## Calculated values of mean nearest-neighbour distance and transverse speed of sound for crystals of space group P2_1/m

Calculations with PBEsol in the unnamed code gave the mean nearest-neighbour distance and transverse speed of sound of 9 crystals of space group P2_1/m, which are listed in the table.

| crystal | mean nearest-neighbour distance (Å) | transverse speed of sound (km/s) |
|---|---|---|
| CsAg2ICl2 | 2.77 | 0.9 |
| CsAg2BrCl2 | 2.72 | 1.0 |
| In3BiS6 | 2.55 | 1.9 |
| ZrHfSe4 | 2.68 | 2.1 |
| BaSeO3 | 1.92 | 2.2 |
| SiSn2N4 | 1.86 | 2.9 |
| NbMo | 2.73 | 2.9 |
| Ge2SnN4 | 1.87 | 3.1 |
| SiGeSnN4 | 1.81 | 3.5 |

The largest mean nearest-neighbour distance in the table belonged to CsAg2ICl2 (2.77 Å), the smallest to SiGeSnN4 (1.81 Å). In general, the transverse speed of sound was lower where the mean nearest-neighbour distance was larger.

Against this, NbMo had a larger mean nearest-neighbour distance than In3BiS6 (2.73 Å and 2.55 Å), while its transverse speed of sound was higher (2.9 km/s and 1.9 km/s). For CsAg2BrCl2 the mean nearest-neighbour distance was 2.72 Å and the transverse speed of sound 1.0 km/s. For NbMo the mean nearest-neighbour distance was close, at 2.73 Å, but the transverse speed of sound was 2.9 km/s.